Listed below are the lattice parameter a and net spin moment per atom of 9 crystals of the CsCl type, each computed at the AM05 level with VASP 6.6.1.

```
crystal   a (Å)  net moment per atom (μB)
NiCu     2.7864                       0.1
CoGe     2.8780                       0.3
CrSi     2.8383                       0.4
CoPd     2.9464                       1.1
CoPt     2.9611                       1.1
FeRu     2.9056                       1.4
FeNi     2.8040                       1.7
MnNi     2.8670                       2.1
FeCo     2.7944                       2.2
```

Within this table, the net spin moment per atom could not be predicted from the lattice parameter a.